I ran RPBE calculations in VASP 6.6.1 for 11 crystals that contain tantalum. The table gives their density, Fermi velocity and mean nearest-neighbour distance. RPBE usually gives volumes slightly larger than measured. So its densities are slightly too low.

```
crystal	density (g/cm³)	mean Fermi velocity (×10⁵ m/s)	mean nearest-neighbour distance (Å)
TaVC (P3m1)	10.60	2.5	2.109
TiTaN (P3m1)	10.20	3.7	2.143
TaWC (P3m1)	15.57	6.5	2.158
TaB (Cmcm)	13.81	6.4	2.159
TiTaC (P3m1)	9.68	2.6	2.168
Ta2N (CdI2 type)	15.12	6.2	2.193
Ta2C (CdI2 type)	14.61	4.3	2.206
TaMoN2 (Pmm2)	11.81	4.2	2.213
HfTaC2 (P-6m2)	13.29	4.0	2.273
TaCo2Ag (Heusler)	12.02	3.2	2.632
HfTa3 (P-6m2)	15.09	3.3	2.978
```

TaWC has the highest Fermi velocity in the table, at 6.5 ×10⁵ m/s. TaVC has the lowest, at 2.5 ×10⁵ m/s. Crystals with a higher density mostly have a higher Fermi velocity as well. It is a tendency, not a strict rule. HfTa3 is one case that doesn't fit. Its density of 15.09 g/cm³ is higher than the 11.81 g/cm³ of TaMoN2. Its Fermi velocity of 3.3 ×10⁵ m/s is lower than the 4.2 ×10⁵ m/s of TaMoN2.